# Crystals of two elements compared by Fermi velocity and density of states near the Fermi level

Calculations with WC in FLEUR give the Fermi velocity and density of states near the Fermi level of 8 crystals of two elements, collected in the table below. Structural relaxation was done beforehand, with r2SCAN. No calculation was needed for the mean atomic mass, which the formula determines.

| crystal | mean Fermi velocity (×10⁵ m/s) | DOS within 0.2 eV of the Fermi level (states/eV per atom) | mean atomic mass (u) |
|---|---|---|---|
| AlAs (rock salt) | 7.51 | 0.402 | 51.0 |
| MgPt (R-3m) | 8.06 | 0.439 | 109.7 |
| Al2Rh (antifluorite) | 8.04 | 0.478 | 52.3 |
| Si3Sn (Fm-3m) | 12.66 | 0.545 | 50.7 |
| Ba2N (R-3m) | 2.78 | 0.649 | 96.2 |
| FeSi2 (fluorite) | 4.20 | 0.860 | 37.3 |
| Rh2Ru (Immm) | 4.95 | 0.949 | 102.3 |
| V3Pd (Cu3Au type) | 2.69 | 1.662 | 64.8 |

Looking at density of states near the Fermi level alone, V3Pd leads with 1.662 states/eV per atom, and AlAs trails with 0.402 states/eV per atom. By and large, the higher the Fermi velocity, the lower the density of states near the Fermi level. The tendency has exceptions, among them Si3Sn and AlAs. Although the Fermi velocity of Si3Sn is higher, at 12.66 ×10⁵ m/s against 7.51 ×10⁵ m/s, its density of states near the Fermi level is higher: 0.545 states/eV per atom against 0.402 states/eV per atom.